### Films with (100) faces compared by maximum atomic spin moment and density of states near the Fermi level

Here we compare 12 films with (100) faces. We calculate their maximum atomic spin moment and density of states near the Fermi level with LDA, using VASP 6.6.1.

| crystal | crystal structure | film | max. spin moment of an atom (μB) | DOS within 0.2 eV of the Fermi level (states/eV per atom) |
|---|---|---|---|---|
| PrClO(100) | P4/nmm | 3.9 Å | 1.9 | 3.228 |
| Co3Pd4(100) | C2/m | 5.2 Å | 1.9 | 1.274 |
| Cr3Fe2(100) | C2/m | 17.1 Å | 1.4 | 1.335 |
| Ni6Pt(100) | C2/m | 5.0 Å | 0.7 | 1.852 |
| V5S2O8(100) | – | 11 Å, S at the surface | 0.9 | 0.711 |
| CoNi2Pd3(100) | C2/m | 6.4 Å | 1.9 | 1.468 |
| CrCoAs(100) | P4/nmm | 3.5 Å | 0.0 | 1.157 |
| Mn3P2Te(100) | – | 8 Å, Te at the surface | 2.3 | 0.927 |
| Ni5Pd2(100) | C2/m | 4.2 Å | 0.8 | 1.883 |
| TiVO4(100) | Cmmm | 12.8 Å | 0.8 | 0.377 |
| FeCoNi(100) | – | 12 Å, Co at the surface | 1.7 | 1.508 |
| MoSnO4(100) | Cmmm | 6.6 Å | 0.4 | 0.613 |

We see no clear link between the density of states near the Fermi level and the maximum atomic spin moment here. We find the largest maximum atomic spin moment for Mn3P2Te(100), at 2.3 μB, and the smallest maximum atomic spin moment for CrCoAs(100), at 0.0 μB.